## Point defects in crystals that contain nitrogen: change in volume per atom, density of states near the Fermi level and distance to the site's neighbours

Here we collect the change in volume per atom, density of states near the Fermi level and distance to the site's neighbours of 13 point defects in crystals that contain nitrogen. The values come from calculations with r2SCAN, run in the unnamed plane-wave code.

```
crystal     crystal structure                      defect  change in volume (%)  DOS within 0.4 eV of the Fermi level (states/eV per atom)  mean distance to neighbours (Å)
MoN                  P6_3/mmc                    6.25% Na                   0.2                                                      0.356                            2.252
ZrHfNbN3                 Imm2                    11.1% Ta                   0.0                                                      0.312                            2.212
TaNb2N3                 P-6m2                      3.7% O                   0.0                                                      0.062                            2.251
Nb2CN                    Imm2  Cl-doped, cell of 32 atoms                   2.7                                                      0.425                            2.399
ZrV2CN2                  P3m1                       25% S                   9.2                                                      0.637                            2.601
Ti6CN5                   C2/m                       10% O                   0.3                                                      0.381                            2.192
Hf3CN2                   C2/c   O-doped, cell of 36 atoms                   0.1                                                      0.224                            2.362
HfTi3N4                  Cmmm                    8.33% Pb                   4.9                                                      0.411                            2.339
Ti3Nb2CN4                  Cm   W-doped, cell of 30 atoms                  -0.6                                                      0.387                            2.178
ZrHf3Ti2N6               C2/m  Nb-doped, cell of 24 atoms                   0.8                                                      0.351                            2.260
TaNbN2                    P-6   H-doped, cell of 36 atoms                  -0.3                                                      0.177                            2.136
Ti3CN2                   C2/m   F-doped, cell of 36 atoms                   1.3                                                      0.346                            2.319
Zr2HfTi3N6                 Cm                     16.7% S                   9.7                                                      0.398                            2.483
```

The change in volume per atom ranges from -0.6 % for W-doped Ti3Nb2CN4 to 9.7 % for Zr2HfTi3N6 with 16.7% S. The change in volume per atom and the distance to the site's neighbours tend to rise together. A larger change in volume per atom usually goes with a larger distance to the site's neighbours. Nb-doped ZrHf3Ti2N6 and O-doped Hf3CN2 go against this trend. Nb-doped ZrHf3Ti2N6 has the larger change in volume per atom of the two, 0.8 % against 0.1 %. Yet its distance to the site's neighbours is smaller: 2.260 Å against 2.362 Å. Crystals that contain zirconium number 4. On average their change in volume per atom is 4.9 %, against 1.0 % for the others.